Calculated work function and density of states near the Fermi level of films with (10-10) faces

I have now computed work function and density of states near the Fermi level for 6 films with (10-10) faces with BLYP, running SIESTA, and the results are collected in the following table. The starting point was a set of structures relaxed earlier with PBE.

| crystal | crystal structure | film | work function (eV) | DOS within 0.2 eV of the Fermi level (states/eV per atom) |
|---|---|---|---|---|
| NbVC2(10-10) | R-3m | 4.4 Å | 3.892 | 0.529 |
| Mo5P4C(10-10) | – | 14 Å, C at the surface | 3.740 | 0.584 |
| MoP(10-10) | – | 14 Å, P at the surface | 4.319 | 0.524 |
| CrSe(10-10) | NiAs type | 6.5 Å | 4.228 | 0.350 |
| NbN(10-10) | NiAs type | 5.2 Å | 2.681 | 0.770 |
| Mo5AsP4(10-10) | – | 14 Å, As at the surface | 4.235 | 0.516 |

- As far as I can see, the work function tends to run against the density of states near the Fermi level: where the density of states near the Fermi level is higher, the work function is usually smaller.
- The trend fails for MoP(10-10) and CrSe(10-10). MoP(10-10) leads in density of states near the Fermi level, 0.524 states/eV per atom to 0.350 states/eV per atom, and yet its work function of 4.319 eV is larger than the 4.228 eV of CrSe(10-10).
- The density of states near the Fermi level ranges from 0.350 states/eV per atom for CrSe(10-10) to 0.770 states/eV per atom for NbN(10-10).